Results for films with (110) faces: electron affinity, ionisation energy and band gap

Entries: 17 films with (110) faces. Columns: electron affinity, ionisation energy and band gap, as calculated with LAK in VASP. Relaxation was done separately, with r2SCAN, ahead of these calculations.

| crystal | crystal structure | film | electron affinity (eV) | ionisation energy (eV) | band gap (eV) |
|---|---|---|---|---|---|
| NbN(110) | I4_1md | 7.1 Å | 2.597 | 2.81 | 0.2 |
| Li4HN(110) | I4_1/a | 6.8 Å | 1.570 | 3.44 | 1.9 |
| ScNiSb(110) | half-Heusler | 12.8 Å | 3.685 | 3.90 | 0.2 |
| TiCoBi(110) | half-Heusler | 10.5 Å | 3.865 | 4.25 | 0.4 |
| TiCoSb(110) | half-Heusler | 12.5 Å | 4.019 | 4.41 | 0.4 |
| SrSe(110) | rock salt | 8.8 Å | 2.064 | 4.45 | 2.4 |
| AlN(110) | rock salt | 15.7 Å | 2.975 | 4.72 | 1.7 |
| InSb(110) | zinc blende | 6.9 Å | 4.274 | 4.75 | 0.5 |
| InAs(110) | zinc blende | 6.4 Å | 4.334 | 5.18 | 0.8 |
| GaAs(110) | zinc blende | 12.1 Å | 3.832 | 5.23 | 1.4 |
| Ba2YNbO6(110) | Fm-3m | 12.0 Å | 2.776 | 5.46 | 2.7 |
| BAs(110) | zinc blende | 8.4 Å | 4.618 | 5.49 | 0.9 |
| ZnTe(110) | zinc blende | 4.3 Å | 2.803 | 5.52 | 2.7 |
| GaP(110) | zinc blende | 7.7 Å | 3.993 | 5.77 | 1.8 |
| Ga2SeS(110) | Pmn2_1 | 10.4 Å | 3.963 | 5.87 | 1.9 |
| LiCl(110) | rock salt | 8.9 Å | 1.379 | 7.07 | 5.7 |
| HfSnO4(110) | I4_1md | 7.2 Å | 5.163 | 8.15 | 3.0 |

Crystals with a higher ionisation energy mostly have a larger band gap. InSb(110) and Li4HN(110) run against this: InSb(110) has the higher ionisation energy (4.75 eV against 3.44 eV), yet its band gap is smaller, 0.5 eV against 1.9 eV. Mean ionisation energy: 3.66 eV for the 3 crystals that contain nitrogen, 5.39 eV for the rest. The ionisation energy ranges from 2.81 eV for NbN(110) to 8.15 eV for HfSnO4(110).